# Results for nickel vacancies: maximum shift of a host atom, outward shift of the neighbours and defect formation energy

The table below lists the maximum shift of a host atom, outward shift of the neighbours and defect formation energy of 10 nickel vacancies, all calculated with SevenNet-0 in SevenNet 0.13.0.

| crystal | crystal structure | defect | max. shift of a host atom (Å) | mean outward shift of neighbours (Å) | defect formation energy (eV) |
|---|---|---|---|---|---|
| CoNi3Si8 | Cmmm | Ni vacancy (site 2 of 2), cell of 23 atoms | 0.137 | -0.086 | 2.0 |
| LiAl2Ni | Heusler | Ni vacancy, cell of 31 atoms | 0.025 | -0.007 | 1.9 |
| NiRu | R-3m | Ni vacancy, cell of 31 atoms | 0.042 | -0.024 | 1.4 |
| Ni | fcc | Ni vacancy, cell of 26 atoms | 0.021 | -0.021 | 1.4 |
| Ni8Si3Ge | Pm | Ni vacancy (site 2 of 8), cell of 23 atoms | 0.112 | -0.021 | 0.9 |
| NiCu2 | Immm | Ni vacancy, cell of 26 atoms | 0.058 | -0.008 | 0.9 |
| Zn2AlNi3 | P4/mmm | Ni vacancy (14-fold site), cell of 23 atoms | 0.074 | -0.033 | 0.8 |
| NiSi | P2_13 | Ni vacancy, cell of 31 atoms | 0.191 | -0.111 | 0.8 |
| In2Ni3S2 | R-3m | Ni vacancy, cell of 27 atoms | 0.259 | -0.211 | 0.6 |
| In2Ni9Sb | P4/mmm | Ni vacancy (site 4 of 4), cell of 47 atoms | 0.116 | -0.017 | 0.5 |

The outward shift of the neighbours runs against the maximum shift of a host atom here. In most pairs of crystals, the one with the larger maximum shift of a host atom has the smaller outward shift of the neighbours. Look at the Ni vacancy in In2Ni9Sb and the Ni vacancy in NiRu to see that the rule is not strict: the Ni vacancy in In2Ni9Sb has a larger maximum shift of a host atom (0.116 Å against 0.042 Å), but a larger outward shift of the neighbours (-0.017 Å against -0.024 Å).

All defects considered here are neutral, and their energies refer to atoms exchanged with the pure elements.